# Distance to the site's neighbours, change in volume per atom and gap between filled and empty levels of point defects in crystals that contain oxygen

For each of 19 point defects in crystals that contain oxygen, the workflow calculated the distance to the site's neighbours, change in volume per atom and gap between filled and empty levels with HSE06, using the unnamed plane-wave code. The results are collected in the following table.

| crystal | crystal structure | defect | mean distance to neighbours (Å) | change in volume (%) | gap between filled and empty levels (eV) |
|---|---|---|---|---|---|
| BaNi2As2O8 | R-3 | P-doped, cell of 52 atoms | 1.55 | −1.0 | 4.80 |
| ZnWO4 | P2/c | Mo-doped, cell of 24 atoms | 1.94 | −0.1 | 4.21 |
| In2Ge2O7 | C2/m | 25% Si | 1.64 | −2.1 | 4.07 |
| CuScO2 | P6_3/mmc | Y-doped, cell of 32 atoms | 2.23 | 2.5 | 3.62 |
| Sr3MoO6 | P2_1/c | Se-doped, cell of 40 atoms | 2.65 | 4.1 | 3.01 |
| BiVO4 | I4_1/a | P-doped, cell of 24 atoms | 2.57 | 7.3 | 2.97 |
| SnO2 | Pa-3 | Ge-doped, cell of 48 atoms | 1.94 | −1.4 | 2.65 |
| Sc2Ge2O7 | C2/m | In-doped, cell of 33 atoms | 2.01 | 3.7 | 2.55 |
| InBiO3 | R3c | Ti-doped, cell of 40 atoms | 2.14 | −3.8 | 2.51 |
| SrSnO3 | Imma | 16.7% S | 2.48 | 12.3 | 2.18 |
| MgO | rock salt | 3.7% Nb | 2.21 | 1.5 | 2.07 |
| Si2N2O | Cmc2_1 | Pt-doped, cell of 40 atoms | 1.98 | 0.9 | 2.02 |
| BaSnO3 | cubic perovskite | 16.7% S | 2.46 | 12.3 | 1.27 |
| AlCuO2 | P6_3/mmc | Pd-doped, cell of 32 atoms | 1.99 | 0.6 | 0.94 |
| TiO2 | I4_1/amd | Gd-doped, cell of 30 atoms | 2.22 | 5.7 | 0.63 |
| Bi2TeO2 | I4/mmm | 5.56% Sb | 2.11 | 1.1 | 0.59 |
| Bi2SeO2 | I4/mmm | Si-doped, cell of 25 atoms | 3.55 | 1.0 | 0.44 |
| WO3 | P6/mmm | 11.1% Ag | 1.94 | −0.1 | 0.00 |
| BaZrO3 | cubic perovskite | H-doped, cell of 40 atoms | 2.18 | 0.2 | 0.00 |

Sorting the table by gap between filled and empty levels does not bring the distance to the site's neighbours into any recognisable order.